In the table, 9 crystals of two elements are listed together with their minimum optical phonon frequency, band gap and mean nearest-neighbour distance, obtained from LAK calculations performed in VASP 6.6.1. Mean atomic masses were derived from the formulas and are not outputs of the calculations.

| crystal | min. optical phonon at Γ (cm⁻¹) | band gap (eV) | mean nearest-neighbour distance (Å) | mean atomic mass (u) |
|---|---|---|---|---|
| SnC7 (P-43m) | 311.7 | 1.83 | 1.7279 | 25.3 |
| SiO2 (rutile) | 239.3 | 6.72 | 1.7606 | 20.0 |
| BP (wurtzite) | 232.5 | 1.67 | 1.9665 | 20.9 |
| GaN (wurtzite) | 154.2 | 2.50 | 1.9696 | 41.9 |
| BaB6 (Pm-3m) | 189.1 | 0.25 | 1.9745 | 28.9 |
| SnO2 (rutile) | 128.4 | 1.94 | 2.0725 | 50.2 |
| BAs (wurtzite) | 147.4 | 1.70 | 2.0858 | 42.9 |
| AlAs (wurtzite) | 84.5 | 2.39 | 2.4799 | 51.0 |
| Rb2Te (antifluorite) | 73.4 | 2.13 | 3.7149 | 99.5 |

The minimum optical phonon frequencies range from 73.4 cm⁻¹ for Rb2Te to 311.7 cm⁻¹ for SnC7. In general, the mean nearest-neighbour distance is smaller where the minimum optical phonon frequency is higher. Compare BaB6 and GaN: the minimum optical phonon frequency is higher for BaB6 (189.1 cm⁻¹ against 154.2 cm⁻¹), whereas the mean nearest-neighbour distance of BaB6 is larger (1.9745 Å against 1.9696 Å). This does not follow the tendency.